The table below lists the change in volume per atom and distance to the site's neighbours of 9 point defects in crystals that contain silicon, calculated with CHGNet 0.3.0+D3(BJ) in the chgnet package.

\begin{tabular}{lrrrr}
\hline
crystal & crystal structure & defect & change in volume (\%) & mean distance to neighbours (Å) \\
\hline
SiO2 & P3\_221 & 11.1\% B & -4.260 & 1.4699 \\
Si3N4 & P31c & C-doped, cell of 28 atoms & 0.594 & 1.7555 \\
Si3Ge3N8 & P-6 & Al-doped, cell of 28 atoms & 0.387 & 1.8497 \\
MgSiN2 & R3m & C-doped, cell of 28 atoms & 0.585 & 1.8880 \\
MgZnSi2O6 & R3 & 25\% Ga & 4.238 & 1.9583 \\
Si4SnC5 & R3m & Ga-doped, cell of 30 atoms & 0.861 & 1.9993 \\
SiC & P6\_3mc & 3.12\% O & 0.318 & 2.0080 \\
SiSnC2 & P-4m2 & B-doped, cell of 32 atoms & 0.859 & 2.0866 \\
SiSn & P3m1 & 8.33\% Al & 0.266 & 2.6411 \\
\hline
\end{tabular}

Of the crystals in the table, SiSn with 8.33% Al had the largest distance to the site's neighbours (2.6411 Å) and SiO2 with 11.1% B the smallest distance to the site's neighbours (1.4699 Å). No clear trend linked the distance to the site's neighbours to the change in volume per atom in this set of crystals. The 3 crystals that contain tin had a mean distance to the site's neighbours of 2.2423 Å, the others one of 1.8216 Å.